Table of maximum shift of a host atom and defect formation energy: hydrogen interstitials

The table below lists the maximum shift of a host atom and defect formation energy of 17 hydrogen interstitials, as calculated with PET-MAD-S 1.6 in UPET 0.3.1.

```
crystal     crystal structure                                                                      defect  max. shift of a host atom (Å)  defect formation energy (eV)
NiS                  P4_2/mmc                                            H interstitial, cell of 33 atoms                            0.0                         0.191
ZnPd                   P4/mmm                                            H interstitial, cell of 33 atoms                            0.2                         0.833
SrSi2                  P4_332                                            H interstitial, cell of 25 atoms                            0.3                         0.339
AlInSbAs                  R3m                                            H interstitial, cell of 29 atoms                            0.3                         0.561
Cr3B2                  P4/mbm                                            H interstitial, cell of 31 atoms                            0.2                         0.592
Ge3Sn                    P3m1                                            H interstitial, cell of 33 atoms                            0.2                         1.284
Zr6ZnSb2                P-62m                                            H interstitial, cell of 28 atoms                            0.1                        -0.746
PtRuRe2Si2             Pmn2_1                                            H interstitial, cell of 25 atoms                            0.1                         0.943
MgCuO2               I4_1/amd                                            H interstitial, cell of 33 atoms                            0.3                         0.184
TaC                   WC type                                            H interstitial, cell of 37 atoms                            0.0                        -0.446
LiHg3                P6_3/mmc  H interstitial, +1.2% biaxial strain in the (0001) plane, cell of 25 atoms                            0.1                         1.367
Zr5C3N2                  R-3m                                            H interstitial, cell of 41 atoms                            0.1                         0.959
Os                        hcp                                            H interstitial, cell of 37 atoms                            0.0                         1.113
PdBi                NiAs type                                            H interstitial, cell of 33 atoms                            0.2                         0.745
HfTiN2                 P4/mmm                                            H interstitial, cell of 33 atoms                            0.2                         1.613
ThB6                    Pm-3m                                            H interstitial, cell of 29 atoms                            0.0                         1.139
NbB2                   P6/mmm                                            H interstitial, cell of 25 atoms                            0.1                         1.877
```

The highest defect formation energy in the table belongs to the H interstitial in NbB2, at 1.877 eV, and the lowest to the H interstitial in Zr6ZnSb2, at -0.746 eV. Ordering the crystals by defect formation energy does not bring any evident order to their maximum shift of a host atom.

These are neutral defects, and the energies quoted assume that atoms are exchanged with the pure elements.